### Calculated density, elastic constant C12, minimum optical phonon frequency and lattice parameter a of crystals with the fluorite structure

The table below lists the density, elastic constant C12, minimum optical phonon frequency and lattice parameter a of 9 crystals with the fluorite structure. All values were calculated with PET-OMAD-S using UPET 0.3.1.

<table>
<tr><th>crystal</th><th>density (g/cm³)</th><th>C12 (GPa)</th><th>min. optical phonon at Γ (cm⁻¹)</th><th>a (Å)</th></tr>
<tr><td>IrSn2</td><td>11.2</td><td>92.58</td><td>145</td><td>6.34</td></tr>
<tr><td>PtGe2</td><td>10.5</td><td>117.77</td><td>160</td><td>6.00</td></tr>
<tr><td>RhSn2</td><td>9.0</td><td>76.06</td><td>144</td><td>6.32</td></tr>
<tr><td>CdF2</td><td>6.4</td><td>71.22</td><td>218</td><td>5.39</td></tr>
<tr><td>CoSi2</td><td>5.1</td><td>152.52</td><td>331</td><td>5.31</td></tr>
<tr><td>ZrS2</td><td>4.4</td><td>69.56</td><td>154</td><td>6.17</td></tr>
<tr><td>BaH2</td><td>3.8</td><td>20.69</td><td>570</td><td>6.24</td></tr>
<tr><td>SrH2</td><td>3.1</td><td>22.68</td><td>631</td><td>5.79</td></tr>
<tr><td>CaH2</td><td>1.8</td><td>23.12</td><td>724</td><td>5.35</td></tr>
</table>

In general, a higher minimum optical phonon frequency is accompanied by a lower density, although the relation is not strict. The tendency does not hold for CdF2 and ZrS2. Here CdF2 has the higher minimum optical phonon frequency (218 cm⁻¹, against 154 cm⁻¹ for ZrS2), but its density, 6.4 g/cm³, is higher than the 4.4 g/cm³ found for ZrS2.

Of all entries, the minimum optical phonon frequency of CaH2 is the highest, with 724 cm⁻¹. The minimum optical phonon frequency of RhSn2 is the lowest, with 144 cm⁻¹. In the series CaH2 724 cm⁻¹, SrH2 631 cm⁻¹, BaH2 570 cm⁻¹, in which a single element is replaced by the next one down its group, the minimum optical phonon frequency falls at each step. When the 3 crystals that contain hydrogen are taken separately, their minimum optical phonon frequencies average 642 cm⁻¹. The other crystals average 192 cm⁻¹.